## Table of volume per atom, transverse speed of sound, Young's modulus and longitudinal speed of sound for crystals of space group Pm-3m

Calculations with PET-OMAD-S in UPET 0.3.1 provided the volume per atom, transverse speed of sound, Young's modulus and longitudinal speed of sound of the 10 crystals of space group Pm-3m in the table.

| crystal | volume per atom (Å³) | transverse speed of sound (km/s) | Young's modulus (GPa) | longitudinal speed of sound (km/s) |
|---|---|---|---|---|
| La4SbP3 | 28.786 | 1.8 | 48.3 | 4.22 |
| TiTa3C4 | 10.696 | 3.7 | 416.9 | 6.42 |
| NiPt3Si8 | 15.179 | 1.8 | 72.5 | 4.84 |
| Zr3TiC4 | 12.086 | 4.8 | 356.4 | 8.04 |
| K3LiI4 | 39.565 | 1.4 | 16.5 | 2.58 |
| Cs3RbI4 | 54.000 | 1.0 | 10.5 | 1.96 |
| Rb4Br3F | 36.962 | 1.6 | 21.1 | 2.79 |
| Cu3AgBr4 | 19.625 | 1.2 | 26.8 | 3.47 |
| Li4IBr3 | 21.453 | 2.1 | 43.1 | 3.67 |
| CsRb3I4 | 50.506 | 1.1 | 11.5 | 2.03 |

- The Young's modulus ranges from 10.5 GPa for Cs3RbI4 to 416.9 GPa for TiTa3C4.
- The longitudinal speed of sound tends to increase with the Young's modulus: crystals whose Young's modulus is higher mostly have a higher longitudinal speed of sound.
- TiTa3C4 and Zr3TiC4 do not follow this trend. TiTa3C4 has the higher Young's modulus (416.9 GPa against 356.4 GPa), but its longitudinal speed of sound is lower (6.42 km/s against 8.04 km/s).
- The mean Young's modulus is 20.4 GPa over the 4 entries that contain iodine and 157.0 GPa over all other entries.